## Calculated values of elastic constant C33, density and effective hole mass: crystals that contain potassium

The following values of elastic constant C33, density and effective hole mass for 6 crystals that contain potassium are calculated, not measured. The calculations used PBEsol as implemented in GPAW.

```json
[
  {"crystal": "KNaSe (P4/nmm)", "C33 (GPa)": 37.9, "density (g/cm³)": 2.5, "hole mass (mₑ)": 2.5},
  {"crystal": "KYS2 (R-3m)", "C33 (GPa)": 77.9, "density (g/cm³)": 3.2, "hole mass (mₑ)": 0.5},
  {"crystal": "KAgCl2 (P4/mmm)", "C33 (GPa)": 69.3, "density (g/cm³)": 3.7, "hole mass (mₑ)": 0.8},
  {"crystal": "K3NaTe2O6 (P-3)", "C33 (GPa)": 56.7, "density (g/cm³)": 3.8, "hole mass (mₑ)": 1.9},
  {"crystal": "CsKZnSe2 (P-4m2)", "C33 (GPa)": 52.1, "density (g/cm³)": 4.2, "hole mass (mₑ)": 1.0},
  {"crystal": "K2GaInSe4 (I-42m)", "C33 (GPa)": 80.6, "density (g/cm³)": 4.5, "hole mass (mₑ)": 0.8}
]
```

As a rule, though not always, a higher elastic constant C33 comes with a smaller effective hole mass. The tendency does not hold for K3NaTe2O6 and CsKZnSe2. Although K3NaTe2O6 has a higher elastic constant C33 (56.7 GPa, against 52.1 GPa for CsKZnSe2), its effective hole mass of 1.9 mₑ is larger than the 1.0 mₑ of CsKZnSe2.